**Calculated volume per atom, effective electron mass and density of crystals that contain gallium**

Here we have 15 crystals that contain gallium. For each one, the volume per atom, effective electron mass and density were calculated with PBE in VASP.

| crystal | structure | volume per atom (Å³) | electron mass (mₑ) | density (g/cm³) |
|---|---|---|---|---|
| GaInN2 | Pmc2_1 | 13.79 | 0.054 | 6.399 |
| Ga2In3BN6 | Cm | 12.72 | 0.089 | 6.297 |
| AlGa2Cu3O6 | C2/m | 11.04 | 0.512 | 5.680 |
| Sc2GaInCd2O8 | C2/m | 13.34 | 0.255 | 5.577 |
| Al3Ga2N5 | R-3m | 8.95 | 0.351 | 5.387 |
| Ga3AlN4 | Pc | 11.48 | 0.200 | 5.285 |
| ZnGa2Se4 | I-42m | 24.88 | 0.120 | 4.965 |
| Al2Ga3N5 | I-4m2 | 11.31 | 0.211 | 4.892 |
| AlGa3In2As5P | P1 | 24.98 | 0.024 | 4.826 |
| GaAlN2 | Pmc2_1 | 11.19 | 0.238 | 4.626 |
| AlGa2As2P | Imm2 | 22.69 | 0.072 | 4.236 |
| Al5GaSb2As4 | P1 | 25.65 | 0.083 | 4.034 |
| GaAl3N4 | I-42m | 10.92 | 0.304 | 3.929 |
| Li3Al2GaO6 | C2/m | 8.58 | 0.505 | 3.881 |
| AlGa2InP4 | Cm | 22.14 | 0.222 | 3.797 |

Al5GaSb2As4 has the largest volume per atom here, 25.65 Å³. Li3Al2GaO6 has the smallest, 8.58 Å³. Now compare the effective electron mass with the volume per atom. Crystals whose effective electron mass is larger mostly have a smaller volume per atom. This is a tendency, not a strict rule. Compare Sc2GaInCd2O8 with Al2Ga3N5. The effective electron mass is 0.255 mₑ for Sc2GaInCd2O8 and 0.211 mₑ for Al2Ga3N5. The volume per atom is 13.34 Å³ for Sc2GaInCd2O8 and 11.31 Å³ for Al2Ga3N5. So here the trend breaks, since the volume per atom of Sc2GaInCd2O8 is larger. The same thing happens with ZnGa2Se4 and GaInN2. ZnGa2Se4 has an effective electron mass of 0.120 mₑ, and GaInN2 has 0.054 mₑ. That gives ZnGa2Se4 the larger effective electron mass. But in volume per atom it is 24.88 Å³ against 13.79 Å³, so ZnGa2Se4's volume per atom is larger. Group the crystals. The 3 that contain arsenic have a mean volume per atom of 24.44 Å³. The remaining ones have a mean of 13.36 Å³.